## Calculated density, band gap and volume per atom of crystals that contain oxygen

The table lists the density, band gap and volume per atom of 10 crystals that contain oxygen, calculated with WC in SIESTA. Mean atomic masses are derived from the formulae and do not result from the calculations.

| crystal | structure | density (g/cm³) | mean atomic mass (u) | band gap (eV) | volume per atom (Å³) |
|---|---|---|---|---|---|
| LuYBi2O6 | P3m1 | 9.1 | 77.8 | 1.81 | 14.2 |
| ZrTiPb2O6 | I4mm | 8.1 | 64.9 | 2.23 | 13.3 |
| WO3 | ReO3 type | 6.9 | 58.0 | 0.42 | 13.9 |
| Ba2PdO3 | Immm | 6.9 | 71.5 | 0.00 | 17.2 |
| SnSO | P4/nmm | 5.8 | 55.6 | 0.00 | 15.8 |
| TaVO5 | Pmn2_1 | 5.7 | 44.6 | 1.57 | 12.9 |
| MgSnO2 | R-3m | 5.7 | 43.8 | 0.24 | 12.8 |
| Y3TiO6 | P-62m | 4.0 | 41.1 | 0.00 | 16.9 |
| LiAlO2 | R-3m | 3.3 | 16.5 | 6.15 | 8.2 |
| Na2O | antifluorite | 2.4 | 20.7 | 1.90 | 14.4 |

Crystals with a larger band gap tend to have a smaller volume per atom. Na2O deviates from this trend: its band gap (1.90 eV) exceeds that of MgSnO2 (0.24 eV), yet its volume per atom (14.4 Å³) is larger than that of MgSnO2 (12.8 Å³).